### Distance to the site's neighbours, maximum gap near the Fermi level and change in volume per atom in point defects in crystals that contain sodium

The distance to the site's neighbours, maximum gap near the Fermi level and change in volume per atom of 7 point defects in crystals that contain sodium were calculated with PBEsol in Quantum ESPRESSO and are tabulated below.

```
crystal     crystal structure                      defect  mean distance to neighbours (Å)  max. gap near the Fermi level (eV)  change in volume (%)
NaInO2                   R-3m                      25% Pb                           2.5486                                1.39                   8.4
NaAlH2CO5                Imma   P-doped, cell of 40 atoms                           1.7364                                2.53                   3.6
BaNaSrClO6              F-43m  Mg-doped, cell of 40 atoms                           2.1221                                0.45                  -0.6
NaNO3                    R-3c                      25% Ge                           1.7047                                2.62                   4.3
NaLiTa2O6                  R3  Mo-doped, cell of 40 atoms                           1.9428                                2.31                  -0.4
Na2PHO4                  P2_1   N-doped, cell of 32 atoms                           1.6114                                3.09                   1.3
Na2PtH6                 Fm-3m  Li-doped, cell of 36 atoms                           2.4669                                3.27                  -3.0
```

No consistent connection between change in volume per atom and maximum gap near the Fermi level appears in the table.